## Distance to the site's neighbours and change in volume per atom of point defects in crystals that contain silicon

The table below lists distance to the site's neighbours and change in volume per atom for 13 point defects in crystals that contain silicon. These are calculated values, obtained with SevenNet-l3i5 using SevenNet.

| crystal | crystal structure | defect | mean distance to neighbours (Å) | change in volume (%) |
|---|---|---|---|---|
| Si2Sn | Cm | Ga-doped, cell of 36 atoms | 2.52 | -1.2 |
| SnGeSiC | P3m1 | As-doped, cell of 36 atoms | 2.05 | -0.6 |
| SiC | R3m | 4.17% N | 1.91 | -0.3 |
| Ti3WSi8 | Amm2 | Al-doped, cell of 48 atoms | 2.65 | 0.2 |
| ThSiS | I4/mmm | P-doped, cell of 30 atoms | 2.89 | 0.3 |
| Si | diamond | As-doped, cell of 32 atoms | 2.47 | 0.4 |
| BeAg2SiS4 | I-4 | Ga-doped, cell of 40 atoms | 2.29 | 0.6 |
| CoNi3Si8 | Pmmm | As-doped, cell of 24 atoms | 2.36 | 1.0 |
| Si3N4 | P31c | Nb-doped, cell of 56 atoms | 1.96 | 2.0 |
| SiGe | Pmma | In-doped, cell of 32 atoms | 2.60 | 2.2 |
| Ni2MoSi3 | R3m | Sb-doped, cell of 24 atoms | 2.46 | 3.0 |
| TiSi2 | Cmcm | 25% Ge | 2.82 | 3.4 |
| SiO2 | C2/c | 2.78% Br | 2.36 | 4.5 |

In this table there is no clear relation between the distance to the site's neighbours and the change in volume per atom.